The table below lists the density of states near the Fermi level, formation energy, density and volume per atom of 9 crystals of space group P-62m, as calculated with r2SCAN in the unnamed plane-wave code.

| crystal | DOS within 0.2 eV of the Fermi level (states/eV per atom) | formation energy (eV/atom) | density (g/cm³) | volume per atom (Å³) |
|---|---|---|---|---|
| TaN | 0.085 | -1.355 | 14.25 | 11.4 |
| ThGaRh | 0.599 | -0.960 | 11.03 | 20.3 |
| Sc3Al3Ga2Ir | 0.324 | -0.888 | 5.75 | 17.6 |
| ScIrSb | 0.487 | -0.838 | 10.48 | 19.0 |
| TiNbSi | 0.751 | -0.729 | 5.90 | 15.8 |
| Al2Pd | 0.313 | -0.597 | 5.93 | 15.0 |
| Zr6GeBi2 | 0.428 | -0.596 | 8.44 | 22.7 |
| ThNiPb | 0.607 | -0.393 | 12.15 | 22.7 |
| TiCdNi | 0.974 | -0.071 | 7.89 | 15.4 |

The values of the density and of the formation energy appear largely unrelated in the present selection. With 14.25 g/cm³, TaN shows the highest density of the set, while Sc3Al3Ga2Ir, with 5.75 g/cm³, shows the lowest.